Calculations were carried out with MACE at the MACE-MPA-0 level for 11 crystals of space group Imm2. The shear modulus, maximum zone-centre phonon frequency without LO shift and bulk modulus obtained are listed below.

\begin{tabular}{lrrr}
\hline
crystal & shear modulus (GPa) & max. phonon at Γ, no LO shift (cm⁻¹) & bulk modulus (GPa) \\
\hline
HfTi2WO8 & 78.2 & 698.02 & 185.51 \\
Ti3MoN2 & 91.1 & 566.13 & 177.62 \\
TiAl2Ni2W & 99.4 & 504.76 & 203.53 \\
Zn4CuO5 & 31.2 & 484.21 & 122.74 \\
GeSn3C2 & 34.9 & 468.09 & 91.99 \\
VMoP2 & 135.6 & 337.74 & 197.13 \\
Al7CoW4 & 47.9 & 331.02 & 151.87 \\
Ge2SeS3 & 28.5 & 327.24 & 57.37 \\
CaAl2Ga2 & 20.1 & 324.45 & 47.93 \\
Ti3VSi4Ge4 & 55.1 & 270.00 & 108.15 \\
GaIn4Sb5 & 18.9 & 191.56 & 42.26 \\
\hline
\end{tabular}

Among the crystals listed, the maximum zone-centre phonon frequency without LO shift is highest for HfTi2WO8, at 698.02 cm⁻¹, and lowest for GaIn4Sb5, at 191.56 cm⁻¹. A higher maximum zone-centre phonon frequency without LO shift is, in most cases, accompanied by a higher bulk modulus. Not every pair fits. For HfTi2WO8 the maximum zone-centre phonon frequency without LO shift is 698.02 cm⁻¹ and the bulk modulus is 185.51 GPa. For TiAl2Ni2W they are 504.76 cm⁻¹ and 203.53 GPa. The bulk modulus of HfTi2WO8 is lower, although its maximum zone-centre phonon frequency without LO shift is higher. The 4 crystals that contain titanium have a mean maximum zone-centre phonon frequency without LO shift of 509.73 cm⁻¹, while the mean for the others is 352.04 cm⁻¹. The maximum zone-centre phonon frequency without LO shift of Al7CoW4, 331.02 cm⁻¹, is close to that of Ge2SeS3, 327.24 cm⁻¹. The bulk modulus, however, is 151.87 GPa for Al7CoW4 and 57.37 GPa for Ge2SeS3.